**Computed density and volume per atom of selected crystals of space group Fmmm**

This file covers 6 crystals of space group Fmmm. Their density and volume per atom are results of calculations with PBE in the unnamed code, not measured values. Mean atomic masses are derived from the formulas and do not depend on the calculations.

| crystal | density (g/cm³) | mean atomic mass (u) | volume per atom (Å³) |
|---|---|---|---|
| Ta2W | 17.32 | 182 | 17.4 |
| Pd | 11.01 | 106 | 16.1 |
| Ti | 4.25 | 48 | 18.7 |
| K | 0.84 | 39 | 77.2 |
| P | 3.43 | 31 | 15.0 |
| Al2O | 2.50 | 23 | 15.5 |

In general, a higher mean atomic mass is accompanied by a higher density, with some exceptions. One case that departs from this is K, whose mean atomic mass of 39 u exceeds the 31 u of P, while its density of 0.84 g/cm³ is lower than the 3.43 g/cm³ of P. Although its atoms are heavier, K is the less dense of the two, because they take up more room: 77.2 Å³ per atom against 15.0 Å³ for P. Values of the density lie between 0.84 g/cm³, for K, and 17.32 g/cm³, for Ta2W. Densities calculated with PBE are usually slightly too low, because the volumes it gives are slightly larger than measured.